The table lists transverse speed of sound and density for 16 crystals of space group C2 that contain oxygen, calculated with MACE-MPA-0 in MACE.

```
crystal        transverse speed of sound (km/s)  density (g/cm³)
SiC3O8                                     5.32             2.91
GeC3O8                                     4.38             3.48
Si3CO8                                     4.38             2.52
Li4ZrTiO6                                  4.37             3.75
MgZn3Si4O12                                3.70             3.75
Si3C2O10                                   3.70             1.90
SnC3O8                                     3.67             3.95
Mg2ZnCdO4                                  3.45             5.60
Lu3Y3Ta2O14                                3.24             7.83
LaY3Ta2Nb2O16                              3.01             6.39
Li4ZrPbO6                                  2.83             5.36
Mg2ZnCdW4O16                               2.72             7.02
LaLuTa2O8                                  2.66             8.56
V2MnCdO7                                   2.61             4.05
Zr6HfGeO16                                 2.42             6.29
BaZn3Pb2O6                                 1.81             6.98
```

SiC3O8 has the highest transverse speed of sound in the table (5.32 km/s), BaZn3Pb2O6 the lowest (1.81 km/s). As a tendency, transverse speed of sound is lower in crystals whose density is higher. Lu3Y3Ta2O14 and V2MnCdO7 depart from this. The density of Lu3Y3Ta2O14 is higher (7.83 g/cm³ against 4.05 g/cm³), but its transverse speed of sound is higher (3.24 km/s against 2.61 km/s). The mean transverse speed of sound is 4.29 km/s among the 5 crystals that contain carbon and 2.98 km/s among the others.